The table below lists the formation energy and band gap of 6 crystals that contain arsenic, calculated with r2SCAN in GPAW 26.7.0. The mean atomic mass in the table is not a result of the calculations. It follows directly from the chemical formula.

| crystal | structure | mean atomic mass (u) | formation energy (eV/atom) | band gap (eV) |
|---|---|---|---|---|
| B6As | R-3m | 20.0 | -0.2105 | 2.881 |
| SrFe2As2 | I4/mmm | 69.8 | -0.3985 | 0.000 |
| Si2Sb3AsO14 | P3 | 36.0 | -1.6390 | 2.667 |
| In5As3P2 | Imm2 | 86.1 | -0.3903 | 0.410 |
| Al2In4B2Sb3As5 | C2 | 79.7 | -0.1135 | 0.173 |
| Ta4AsP3 | Cm | 111.5 | -0.9251 | 0.000 |

If you compare the band gap and the mean atomic mass column, you will see that a larger band gap mostly goes with a lower mean atomic mass. One exception is In5As3P2, whose band gap of 0.410 eV is larger than the 0.000 eV of SrFe2As2, whilst its mean atomic mass, 86.1 u, is higher than 69.8 u.